## Band gap, effective electron mass and volume per atom for a set of crystals that contain yttrium

The table below lists the band gap, effective electron mass and volume per atom of 11 crystals that contain yttrium, calculated with PBEsol in VASP.

```
crystal     structure  band gap (eV)  electron mass (mₑ)  volume per atom (Å³)
LaYAl2O6          R32            4.5               1.242                 10.46
Y3Al4InO12         R3            3.6               0.429                 11.12
YGa2InN4          R3m            0.9               0.259                 11.45
Y4HfTi3O14       R-3m            3.0               1.098                 11.84
Y2Sc2InN5        Immm            0.5               0.290                 12.77
KYTiO4         P4/nmm            2.2               0.767                 13.20
YInN2          P2_1/m            0.7               0.132                 13.49
YAgF4            R-3m            2.1               0.581                 14.36
La2YAlO6         P2_1            4.0               0.530                 14.65
Y3AlF12         Im-3m            6.7               0.619                 18.23
CsYHgSe3         Cmcm            1.4               0.213                 30.51
```

Of all entries, Y3AlF12 has the largest band gap, at 6.7 eV, while Y2Sc2InN5 has the smallest band gap, at 0.5 eV. On the whole, effective electron mass increases along with band gap: where the band gap is larger, the effective electron mass is usually larger too. A counterexample is given by La2YAlO6 and KYTiO4. Although La2YAlO6 has the larger band gap (4.0 eV against 2.2 eV), a smaller effective electron mass is obtained for it (0.530 mₑ against 0.767 mₑ). This is also observed for Y3Al4InO12 and YAgF4. Here, Y3Al4InO12 is found to have the larger band gap of the two (3.6 eV, against 2.1 eV for YAgF4), but an effective electron mass of 0.429 mₑ, which is smaller than the 0.581 mₑ of YAgF4.